**Computed volume per atom and density for crystals of two elements**

We calculated the volume per atom and density of 9 crystals of two elements. The calculations used r2SCAN+D3(BJ)-ATM and were run in the unnamed code. The calculations do not give the mean atomic mass. It is derived from the formula of each crystal.

```
crystal             volume per atom (Å³)  mean atomic mass (u)  density (g/cm³)
Li13Sn5 (P-3m1)                    17.46                 37.99             3.61
VAl3 (I4/mmm)                      14.28                 32.97             3.83
Sc2O3 (Fdd2)                       11.01                 27.58             4.16
SrF2 (fluorite)                    16.06                 41.87             4.33
MgTe (rock salt)                   25.88                 75.95             4.87
LiGa3 (Cu3Au type)                 15.71                 54.03             5.71
Ga2O3 (Pbcn)                        9.33                 37.49             6.67
HgSe (P3_221)                      26.75                139.78             8.68
YbO (rock salt)                    13.45                 94.52            11.67
```

At the top of the range in density is YbO, with 11.67 g/cm³. At the bottom is Li13Sn5, with 3.61 g/cm³. As a tendency, the mean atomic mass is higher in crystals whose density is higher. An exception to the trend: Sc2O3 has a higher density than Li13Sn5 (4.16 g/cm³ against 3.61 g/cm³), but a lower mean atomic mass (27.58 u against 37.99 u). The volume per atom of Li13Sn5 is 17.46 Å³. For Sc2O3 it is 11.01 Å³. This larger volume makes Li13Sn5 the less dense crystal, despite its heavier atoms. The 3 crystals that contain oxygen have a mean density of 7.50 g/cm³. The others have a mean of 5.17 g/cm³.